## Results for crystals of space group P4/mmm: product of resistivity and mean free path, Grüneisen parameter, linear thermal expansion coefficient at 300 K and Poisson's ratio

The following 13 crystals of space group P4/mmm were calculated with PBEsol. The program was VASP. The table shows their product of resistivity and mean free path, Grüneisen parameter, linear thermal expansion coefficient at 300 K and Poisson's ratio.

```
crystal	resistivity × mean free path (×10⁻¹⁶ Ω m²)	Grüneisen parameter at 300 K	linear thermal expansion at 300 K (×10⁻⁶/K)	Poisson's ratio
NbW3	9.06	1.601	4.53	0.3041
ZrHfC2	30.22	1.594	5.41	0.2058
HfNbC2	9.99	1.796	5.59	0.2100
ZrTaCN	7.58	1.909	5.90	0.2329
ZrTiC2	26.51	1.711	6.26	0.2115
IrRu	3.92	2.461	6.48	0.2290
PtIr	3.95	2.559	7.21	0.3170
NbCo2Rh	9.03	2.028	7.99	0.2654
Ti2CuRu	8.76	1.867	9.75	0.3377
PdRu	3.96	2.734	9.85	0.2976
CuRh	4.42	2.165	10.68	0.3655
ZnPt	10.39	2.337	10.92	0.3378
AgPd	9.20	2.299	12.71	0.3554
```

- The Grüneisen parameter and the product of resistivity and mean free path tend to move in opposite directions. Where the Grüneisen parameter is larger, the product of resistivity and mean free path is mostly smaller.
- Not every pair follows this. ZnPt has a Grüneisen parameter of 2.337, and Ti2CuRu one of 1.867. The product of resistivity and mean free path of ZnPt is larger, however, at 10.39 ×10⁻¹⁶ Ω m² compared with 8.76 ×10⁻¹⁶ Ω m².
- AgPd and ZrTaCN also run against the tendency. With 2.299, the Grüneisen parameter of AgPd is larger than the 1.909 of ZrTaCN. The product of resistivity and mean free path of AgPd, at 9.20 ×10⁻¹⁶ Ω m², is larger than that of ZrTaCN, at 7.58 ×10⁻¹⁶ Ω m².
- Of all entries, ZrHfC2 has the largest product of resistivity and mean free path (30.22 ×10⁻¹⁶ Ω m²). At the other end stands IrRu, with 3.92 ×10⁻¹⁶ Ω m².